# Point defects in crystals that contain indium and their calculated distance to the site's neighbours and change in volume per atom

The table below lists the distance to the site's neighbours and change in volume per atom of 7 point defects in crystals that contain indium, which we calculate with PBE in VASP.

```
crystal      crystal structure                                         defect  mean distance to neighbours (Å)  change in volume (%)
Al2InP3                   P3m1                     Pb-doped, cell of 24 atoms                           2.7170                 3.633
InTe                    I4/mcm                                         25% Br                           2.8991                -0.029
AlGa4In2Sb7                R3m                                       4.76% Se                           2.7253                -0.064
InPd                    P4/mmm  25% Hg, +1% biaxial strain in the (001) plane                           2.8676                -0.070
In2SbAs                  P-4m2  25% Ge, +2% biaxial strain in the (001) plane                           2.6983                -0.112
ScInO3                     R-3                                         25% Ti                           2.0475                -0.452
In4Sb3P                  P-43m                                       6.25% Zn                           2.6252                -1.722
```

On the whole, the distance to the site's neighbours rises with the change in volume per atom, with some exceptions. The tendency does not hold for Pb-doped Al2InP3 and InPd with 25% Hg. With 3.633 % against -0.070 %, Pb-doped Al2InP3 has the larger change in volume per atom, yet its distance to the site's neighbours is smaller: 2.7170 Å against 2.8676 Å. The distance to the site's neighbours is largest for InTe with 25% Br, at 2.8991 Å, and smallest for ScInO3 with 25% Ti, at 2.0475 Å.